## Crystals of space group Cmm2 and their calculated effective hole mass and minimum direct gap

The table below lists the effective hole mass and minimum direct gap of 8 crystals of space group Cmm2, as calculated with GLLB-SC in GPAW. The geometries were not optimized anew: they had been relaxed beforehand with r2SCAN. The mean atomic mass in the table is not a result of the calculations. It follows directly from the chemical formula.

```
crystal       hole mass (mₑ)  mean atomic mass (u)  minimum direct gap (eV)
Nb2MoO8                2.697                    37                    3.238
Mg3Zn3Cd2S8            0.604                    47                    3.929
Hf2SiGeO8              2.112                    49                    5.349
Ta2MoO8                2.552                    53                    3.082
VCu3Se2S2              0.608                    58                    1.868
NbCu3Se2S2             0.651                    63                    2.925
Mg3Zn3Cd2Se8           0.424                    70                    2.804
Mg3Zn3Cd2Te8           0.329                    95                    2.452
```

On the whole, crystals with a larger minimum direct gap have a lower mean atomic mass. One exception is Hf2SiGeO8. Its minimum direct gap of 5.349 eV exceeds the 3.238 eV of Nb2MoO8, while its mean atomic mass, at 49 u, is higher than that of Nb2MoO8, at 37 u. Consider the series Mg3Zn3Cd2S8 3.929 eV, Mg3Zn3Cd2Se8 2.804 eV, Mg3Zn3Cd2Te8 2.452 eV. Only one element is exchanged, moving down a group, and the minimum direct gap decreases with every step.